## Calculated electron affinity, ionisation energy and surface energy across films that contain zinc

Listed below are 15 films that contain zinc with their electron affinity, ionisation energy and surface energy, all calculated with LDA in VASP.

| crystal | crystal structure | film | electron affinity (eV) | ionisation energy (eV) | surface energy (J/m²) |
|---|---|---|---|---|---|
| ZnCdHgS3(010) | Imm2 | 4.0 Å | 4.153 | 5.81 | 0.414 |
| MgZn3O4(11-20) | P3m1 | 8.0 Å | 4.391 | 6.08 | 1.348 |
| ZnSiN2(11-20) | R3m | 6.1 Å | 4.414 | 5.88 | 1.495 |
| ZnCdSe2(11-20) | P3m1 | 8.1 Å | 4.247 | 5.99 | 0.377 |
| ZnHgF4(100) | Cmmm | 7.0 Å | 6.872 | 8.54 | 0.430 |
| Mg2ZnCdO4(11-20) | P3m1 | 4.9 Å | 4.082 | 5.92 | 1.298 |
| HgZnTe2(11-20) | R3m | 4.4 Å | 3.725 | 5.35 | 0.270 |
| ZnCdTeSe(11-20) | R3m | 8.4 Å | 4.121 | 5.58 | 0.269 |
| Zn5TeSe4(11-20) | R3m | 4.0 Å | 3.479 | 5.83 | 0.400 |
| MgZn4S5(11-20) | R3m | 5.7 Å | 3.750 | 6.13 | 0.684 |
| Mg3Zn2O5(100) | C2/m | 8.6 Å | 4.349 | 4.37 | 2.905 |
| ScZnAlO4(11-20) | R3m | 4.8 Å | 3.098 | 6.01 | 1.600 |
| ZnSnSb2(110) | I-42d | 4.4 Å | 4.523 | 4.96 | 0.545 |
| ZnCdPF(11-20) | P-6m2 | 6.1 Å | 4.687 | 5.66 | 0.505 |
| Mg3ZnS4(110) | P4/mmm | 5.1 Å | 3.715 | 5.68 | 0.479 |

ZnHgF4(100) has the highest ionisation energy in the table, at 8.54 eV, and Mg3Zn2O5(100) the lowest, at 4.37 eV. Between surface energy and ionisation energy, the table shows no evident link.